## Table of crystals that contain tellurium with density and Young's modulus

The following table holds density and Young's modulus of 10 crystals that contain tellurium, as computed with PET-MAD-S 1.6 in UPET 0.3.1.

\begin{tabular}{lrr}
\hline
crystal & density (g/cm³) & Young's modulus (GPa) \\
\hline
Hg6TeSe3S2 (Pm) & 7.679 & 34.50 \\
Zn4Cd8Te4Se5S3 (P1) & 5.391 & 46.42 \\
Pb6Te5Se (P2/m) & 7.926 & 52.49 \\
Cd3HgTe2SeS (P3m1) & 6.026 & 30.58 \\
Pt6Te5S (Cm) & 11.183 & 66.07 \\
Zn3Cd3Te4SeS (P1) & 5.511 & 49.10 \\
Zn4TeSeS2 (P3m1) & 4.905 & 77.28 \\
In2Cu2TeSe2S (C2) & 5.606 & 55.80 \\
Zn4Te3Se (I-42m) & 5.566 & 64.22 \\
Cd2Sn2Te3S (Pmmm) & 6.448 & 65.86 \\
\hline
\end{tabular}

In this table the Young's modulus and the density show no clear relation. The Young's modulus hardly separates Pt6Te5S (66.07 GPa) from Cd2Sn2Te3S (65.86 GPa). The density does, with 11.183 g/cm³ against 6.448 g/cm³.